## Calculated elastic constant C11 and estimated Vickers hardness of crystals of space group P3m1 that contain phosphorus

The table below lists the elastic constant C11 and estimated Vickers hardness of 15 crystals of space group P3m1 that contain phosphorus. All values were calculated with SevenNet-0 in SevenNet 0.13.0.

| crystal | C11 (GPa) | estimated Vickers hardness (GPa) |
|---|---|---|
| Al2In4Sb5P | 55.4 | 1.89 |
| In3SbAsP | 57.5 | 2.07 |
| In4As3P | 70.6 | 2.78 |
| GaIn2As2P | 81.8 | 3.25 |
| Ga3SbP2 | 88.8 | 3.36 |
| AlGa2SbP2 | 98.8 | 3.65 |
| AlInAsP | 101.1 | 3.99 |
| Al2PN | 103.5 | 5.26 |
| AlGa3In2P6 | 108.4 | 4.33 |
| AlGaInP3 | 111.8 | 4.40 |
| Al2Ga3InP6 | 114.6 | 4.34 |
| AlGa2P3 | 117.1 | 4.31 |
| Al4As3P | 122.6 | 5.26 |
| Al2GaP3 | 124.6 | 4.47 |
| Al2AsP | 132.9 | 5.39 |

Of all the crystals listed, Al2AsP has the highest elastic constant C11, at 132.9 GPa. The lowest value belongs to Al2In4Sb5P, at 55.4 GPa. The estimated Vickers hardness and the elastic constant C11 tend to go together in this table: a higher estimated Vickers hardness usually comes with a higher elastic constant C11.

Al2PN and AlGa2P3 go against this trend. Al2PN has the higher estimated Vickers hardness of the two (5.26 GPa against 4.31 GPa), yet its elastic constant C11 (103.5 GPa) is lower than that of AlGa2P3 (117.1 GPa). If we separate out the 11 crystals that contain aluminium, their mean elastic constant C11 comes to 108.3 GPa, against 74.7 GPa for the rest.

Calculations of this kind do not tell us whether all of these crystals can actually be made, and some of them exist only on paper.